The table below lists the formation energy, Poisson's ratio, Young's modulus and mean nearest-neighbour distance of 10 crystals that contain bismuth, all calculated with PET-OMat-S+D3(BJ) in UPET 0.3.1.

| crystal | formation energy (eV/atom) | Poisson's ratio | Young's modulus (GPa) | mean nearest-neighbour distance (Å) |
|---|---|---|---|---|
| LiInBi8Te14 (P2/m) | -0.28 | 0.3003 | 49.7 | 3.05 |
| BiSb3Te6 (Pm) | -0.15 | 0.2745 | 40.7 | 3.02 |
| InBiSb6Te12 (Pm) | -0.16 | 0.2882 | 40.1 | 3.02 |
| BiSbTe2Se (Pm) | -0.23 | 0.2888 | 43.0 | 2.96 |
| Sc2BiSbTe6 (Pm) | -0.69 | 0.2530 | 61.0 | 2.92 |
| Bi2Sb2Te3Se3 (Pm) | -0.23 | 0.2749 | 45.6 | 2.91 |
| Bi2Se3 (R-3m) | -0.39 | 0.2838 | 50.0 | 2.90 |
| InBiSe3 (P2_1/m) | -0.45 | 0.2842 | 45.7 | 2.77 |
| BiSbS2I2 (Pmn2_1) | -0.59 | 0.2854 | 27.9 | 2.77 |
| LuNiBi (half-Heusler) | -0.66 | 0.2242 | 150.6 | 2.73 |

In most cases, a crystal with a larger mean nearest-neighbour distance than another also has a higher formation energy. An example of an exception is provided by Sc2BiSbTe6 and InBiSe3. The mean nearest-neighbour distance is larger for Sc2BiSbTe6 (2.92 Å) than for InBiSe3 (2.77 Å), but the formation energy is lower for Sc2BiSbTe6, at -0.69 eV/atom against -0.45 eV/atom.

A similar mean nearest-neighbour distance does not guarantee a similar formation energy. For Sc2BiSbTe6 and Bi2Sb2Te3Se3, the mean nearest-neighbour distances are 2.92 Å and 2.91 Å, while the formation energies are -0.69 eV/atom and -0.23 eV/atom. If we separate the 6 crystals that contain tellurium from the rest, their mean formation energy is -0.29 eV/atom, against -0.52 eV/atom for the others.